Table of band gaps for crystals of space group P-1

I used GPAW with PBE to calculate the band gaps of 10 crystals of space group P-1. The table collects the results. Before the calculations, the crystal structures had been relaxed with PBEsol. No calculation was needed for the mean atomic mass, since the formula fixes it.

```
crystal        mean atomic mass (u)  band gap (eV)
Sn2Sb2Te5                     124.3           0.00
TiTaNbVSe8                     83.7           0.00
Tl2SnSe3                      127.4           0.61
Ca2MgBi2H4O10                  36.1           1.51
SiGeSn2O8                      38.8           1.61
Ca2MgSb2H4O10                  26.9           2.83
Ca2MgAs2H4O10                  22.0           4.09
MgWH2O5                        32.2           4.47
Ca2MgP2H4O10                   17.4           5.72
LiBeBO3                        12.5           6.33
```

In most pairs of crystals, the one with the larger band gap has the lower mean atomic mass. I note Tl2SnSe3 and TiTaNbVSe8 as one departure from the rule. The band gap of Tl2SnSe3 (0.61 eV) is larger than that of TiTaNbVSe8 (0.00 eV), and still its mean atomic mass, 127.4 u, is higher than 83.7 u. Down the group, each replacement lowers the band gap: Ca2MgP2H4O10 5.72 eV, Ca2MgAs2H4O10 4.09 eV, Ca2MgSb2H4O10 2.83 eV, Ca2MgBi2H4O10 1.51 eV.